**Volume per atom and density of crystals of two elements**

This table lists 8 crystals of two elements. For each one it gives the volume per atom and density. All values were calculated with r2SCAN in VASP.

```
crystal  structure  volume per atom (Å³)  density (g/cm³)
PbC5          P3m1                  9.74             7.60
SnS           Pnma                 25.58             4.89
Mg2C3         Pnnm                 12.48             2.25
RhRu2         Cmcm                 13.60            12.41
SnC3         P-4m2                 10.32             6.22
Hf2Al3        Fdd2                 17.90             8.13
BeAu         P2_13                 12.87            13.29
InAg            Pm                 20.95             8.82
```

What about the volume per atom and the density? In this table I don't see a clear link between them. Density is the mean atomic mass divided by the volume per atom. Take the mass in u and the volume in Å³. Multiply by 1.6605 to get g/cm³.